Below are the longitudinal speed of sound, Poisson's ratio and elastic constant C33 of 10 crystals that contain silicon, each obtained from a PBE calculation in CP2K 2026.2.

```
crystal   structure  longitudinal speed of sound (km/s)  Poisson's ratio  C33 (GPa)
Si3C          P-4m2                                 9.3             0.22      242.9
TaSi2        P6_222                                 6.5             0.19      459.4
TaSi2        I4/mmm                                 6.4             0.19      410.6
SiGe           P3m1                                 6.2             0.20      172.0
Si3Sn         P-4m2                                 6.1             0.21      117.7
SrLi2Si2     I4/mmm                                 5.6             0.17       54.0
SrSi2     CdI2 type                                 5.5             0.24       74.9
WSiAs        P4/nmm                                 5.2             0.29      280.1
SiGeO4          I-4                                 4.6             0.17       65.5
SiGeS4          I-4                                 4.1             0.21       44.8
```

For TaSi2 (P6_222) the elastic constant C33 is 459.4 GPa, the highest elastic constant C33 listed. For SiGeS4 it is 44.8 GPa, the lowest elastic constant C33 listed. In most cases, the longitudinal speed of sound is higher where the elastic constant C33 is higher. WSiAs runs against this: its elastic constant C33 is higher than that of Si3Sn (280.1 GPa against 117.7 GPa), yet its longitudinal speed of sound is lower (5.2 km/s against 6.1 km/s). The same holds for TaSi2 (I4/mmm) against Si3C: elastic constant C33 410.6 GPa against 242.9 GPa, hence higher for TaSi2 (I4/mmm), while the longitudinal speed of sound of TaSi2 (I4/mmm) (6.4 km/s) is lower than the 9.3 km/s of Si3C.